## Table of gap between filled and empty levels and maximum atomic spin moment for point defects in crystals that contain selenium

Calculated values of gap between filled and empty levels and maximum atomic spin moment are tabulated for 6 point defects in crystals that contain selenium. The method is PBE+D3(BJ) and the program GPAW 26.7.0.

```
crystal    crystal structure                                                              defect  gap between filled and empty levels (eV)  max. spin moment of an atom (μB)
Ga3InSe3S               P3m1          S-on-Ga antisite (next to 1 Ga and 3 Se), cell of 32 atoms                                      0.07                              0.19
MoSe2               P6_3/mmc  Fe-doped, −3% biaxial strain in the (0001) plane, cell of 24 atoms                                      0.00                              1.78
Sb2SeSI2              P2_1/m                                          Ti-doped, cell of 24 atoms                                      0.05                              0.65
Mo2SeS3                P-6m2                                          Fe-doped, cell of 36 atoms                                      0.00                              1.32
Se2S7                     P1                                                            12.5% As                                      0.38                              0.23
GaSe                   P-6m2                          close pair of Fe dopants, cell of 32 atoms                                      0.00                              2.55
```

On the whole, the maximum atomic spin moment is smaller where the gap between filled and empty levels is larger. Compare Se2S7 with 12.5% As with the S-on-Ga antisite in Ga3InSe3S: the gap between filled and empty levels is 0.38 eV and 0.07 eV respectively, so Se2S7 with 12.5% As has the larger gap between filled and empty levels, yet its maximum atomic spin moment is larger (0.23 μB against 0.19 μB).